Band gaps in crystals that contain magnesium

Calculations with LDA in Quantum ESPRESSO gave the band gaps of 11 crystals that contain magnesium. The table shows the results. Before these calculations, the structures were relaxed with a different method, r2SCAN. The formula alone gives the mean atomic mass. No calculation is needed for it.

```
crystal       structure  band gap (eV)  mean atomic mass (u)
MgTe          NiAs type           0.77                    76
Mg2GaAgSe4        I-42m           1.23                    68
MgAg2HgAs2S6         P1           1.35                    65
Mg2Cd2TeS3         Pmmm           0.00                    62
MgWN2          P6_3/mmc           1.03                    59
Mg3Sb2As2P2        Cmm2           0.00                    59
CaMg3Se4             Cm           2.31                    54
MgCdO2             Pmmn           1.02                    42
Mg2AlGa3O8         R-3m           3.54                    29
Mg2ZnCoF8           P-1           0.00                    27
Mg2C3              Pnnm           1.59                    17
```

There is no clear trend between the band gap and the mean atomic mass among these crystals.

Not all of these crystals may be possible to make. The calculations do not settle this, and some exist only on paper.